**Exercise: density and volume per atom across crystals that contain oxygen**

Using SevenNet with SevenNet-l3i5+D3(BJ), density and volume per atom were computed for 16 crystals that contain oxygen, and these values make up the table below. Mean atomic masses need no calculation of this kind, since they follow from the formula.

```
crystal,density (g/cm³),volume per atom (Å³),mean atomic mass (u)
LaClO (P4/nmm),5.5,19.2,63.45
MgHfO3 (P4mm),6.1,13.6,50.16
KNbO3 (R3m),4.5,13.4,36.00
ZrO2 (rutile),5.2,13.1,41.07
TaNbO5 (Pmm2),6.6,12.7,50.55
BaSrTi2O6 (Pmm2),5.5,12.5,41.67
TaAgO3 (R-3c),9.1,12.3,67.36
KBe2BO3F2 (R32),2.4,11.8,17.10
VOF (Pmmn),4.1,11.6,28.65
Zr2HfTiO8 (Pmm2),6.7,11.0,44.73
NbInSi2O8 (I-4m2),5.0,10.8,32.66
TiO2 (rutile),4.2,10.5,26.62
TiO2 (Pbcn),4.3,10.3,26.62
NaMgBO3 (C2/c),3.0,9.9,17.68
MgZnGe2O6 (Pmc2_1),5.8,9.4,33.09
Si3SnO8 (Pmm2),5.1,9.0,27.58
```

At the top of the range stands LaClO, with a volume per atom of 19.2 Å³. At the bottom stands Si3SnO8, with 9.0 Å³. As a rule, though not without exceptions, a higher mean atomic mass goes together with a larger volume per atom in this table. Compare MgZnGe2O6 with KBe2BO3F2. With 33.09 u against 17.10 u, MgZnGe2O6 has the higher mean atomic mass, and still its volume per atom is smaller: 9.4 Å³ against 11.8 Å³.

Keep in mind that some of these crystals exist only on paper, and calculations like these do not tell us whether all of them can be made.